**Calculated work function and density of states near the Fermi level of films that contain gold**

This table gives work function and density of states near the Fermi level for 10 films that contain gold. They were computed in PySCF 2.15.1 at the PBE level.

```json
[
  {"crystal": "Ta2Au(001)", "crystal structure": "–", "film": "10 Å, Au at the surface", "work function (eV)": 5.0, "DOS within 0.2 eV of the Fermi level (states/eV per atom)": 0.930},
  {"crystal": "InAgAu3(11-20)", "crystal structure": "P3m1", "film": "9.2 Å", "work function (eV)": 4.6, "DOS within 0.2 eV of the Fermi level (states/eV per atom)": 0.348},
  {"crystal": "AgAu2Pt2(001)", "crystal structure": "–", "film": "7 Å, Pt at the surface", "work function (eV)": 5.3, "DOS within 0.2 eV of the Fermi level (states/eV per atom)": 0.682},
  {"crystal": "AgAu(101)", "crystal structure": "–", "film": "10 Å, Ag at the surface", "work function (eV)": 4.8, "DOS within 0.2 eV of the Fermi level (states/eV per atom)": 0.305},
  {"crystal": "In2Au(111)", "crystal structure": "antifluorite", "film": "15.5 Å", "work function (eV)": 3.9, "DOS within 0.2 eV of the Fermi level (states/eV per atom)": 0.393},
  {"crystal": "AgAu2Pt(101)", "crystal structure": "–", "film": "10 Å, Pt at the surface", "work function (eV)": 5.5, "DOS within 0.2 eV of the Fermi level (states/eV per atom)": 0.458},
  {"crystal": "LaAu2Si2(100)", "crystal structure": "I4/mmm", "film": "8.8 Å", "work function (eV)": 4.0, "DOS within 0.2 eV of the Fermi level (states/eV per atom)": 0.527},
  {"crystal": "Au3PdSn2(10-10)", "crystal structure": "–", "film": "12 Å, Pd at the surface", "work function (eV)": 4.7, "DOS within 0.2 eV of the Fermi level (states/eV per atom)": 0.427},
  {"crystal": "AgAu4(001)", "crystal structure": "Immm", "film": "7.4 Å", "work function (eV)": 5.0, "DOS within 0.2 eV of the Fermi level (states/eV per atom)": 0.283},
  {"crystal": "AuSn(10-10)", "crystal structure": "–", "film": "12 Å, Sn at the surface", "work function (eV)": 4.2, "DOS within 0.2 eV of the Fermi level (states/eV per atom)": 0.524}
]
```

The work function and the density of states near the Fermi level show no clear relation in this table. Splitting the table gives a mean work function of 5.0 eV for the 5 crystals that contain silver and 4.4 eV for all others. Of all entries, AgAu2Pt(101) has the largest work function (5.5 eV) and In2Au(111) the smallest (3.9 eV).